The table below gives the band gaps of 10 crystals that contain nitrogen, calculated with MS2 in GPAW. Before these calculations, all structures were relaxed with r2SCAN. The column for mean atomic mass needs no calculation, since the formula determines it.

| crystal | mean atomic mass (u) | band gap (eV) |
|---|---|---|
| WN (WC type) | 98.92 | 0.00 |
| NbW2CN2 (Pm) | 83.44 | 0.00 |
| WMoN2 (P-6m2) | 76.95 | 0.00 |
| Hf3Mo3C2N4 (P3m1) | 75.28 | 0.00 |
| NaTaN2 (R-3m) | 57.99 | 1.47 |
| Y3InN4 (Cmmm) | 54.70 | 1.16 |
| AlGa2In3N6 (Amm2) | 49.58 | 0.62 |
| Ga3PN2 (P3m1) | 44.69 | 0.00 |
| Al5InN6 (P3m1) | 27.81 | 1.58 |
| Na2PC2N (Pmm2) | 19.16 | 2.83 |

The 3 crystals that contain tungsten have a mean band gap of 0.00 eV, while the others have a mean of 1.09 eV. On the whole, the mean atomic mass and the band gap move in opposite directions: a higher mean atomic mass mostly goes with a smaller band gap. For NaTaN2 and Ga3PN2, the relation is reversed. The mean atomic mass of NaTaN2 is higher (57.99 u against 44.69 u), but its band gap is larger (1.47 eV against 0.00 eV).